Crystals of space group Pm: density, lattice parameter b, volume per atom and band gap

The table below lists the density, lattice parameter b, volume per atom and band gap of 9 crystals of space group Pm, all calculated at the revPBE+D3(BJ) level with CP2K.

```json
[
  {"crystal": "AlInSbAs", "density (g/cm³)": 5.00, "b (Å)": 4.296, "volume per atom (Å³)": 28.08, "band gap (eV)": 0.241},
  {"crystal": "Zn3CdO4", "density (g/cm³)": 5.86, "b (Å)": 3.322, "volume per atom (Å³)": 13.20, "band gap (eV)": 0.408},
  {"crystal": "Si3Ge3N8", "density (g/cm³)": 4.34, "b (Å)": 2.991, "volume per atom (Å³)": 11.33, "band gap (eV)": 3.521},
  {"crystal": "Hg4Te2SeS", "density (g/cm³)": 7.83, "b (Å)": 4.439, "volume per atom (Å³)": 30.99, "band gap (eV)": 0.000},
  {"crystal": "AlInBiAs", "density (g/cm³)": 6.01, "b (Å)": 4.350, "volume per atom (Å³)": 29.40, "band gap (eV)": 0.000},
  {"crystal": "AlInPBr", "density (g/cm³)": 4.31, "b (Å)": 3.949, "volume per atom (Å³)": 24.33, "band gap (eV)": 1.006},
  {"crystal": "Cd4Te2SeS", "density (g/cm³)": 5.62, "b (Å)": 4.400, "volume per atom (Å³)": 30.15, "band gap (eV)": 0.235},
  {"crystal": "SiGe5N8", "density (g/cm³)": 4.94, "b (Å)": 3.059, "volume per atom (Å³)": 12.08, "band gap (eV)": 2.604},
  {"crystal": "AlGa2InAsP3", "density (g/cm³)": 4.29, "b (Å)": 3.941, "volume per atom (Å³)": 21.74, "band gap (eV)": 1.049}
]
```

In most cases, the crystal with the higher density of a given pair is the one with the smaller band gap. Compare Si3Ge3N8 with AlGa2InAsP3: the density is higher for Si3Ge3N8 (4.34 g/cm³, against 4.29 g/cm³), whereas the band gap is larger (3.521 eV, against 1.049 eV). A similar density does not guarantee a similar band gap: Si3Ge3N8 (4.34 g/cm³) and AlGa2InAsP3 (4.29 g/cm³) have band gaps of 3.521 eV and 1.049 eV respectively.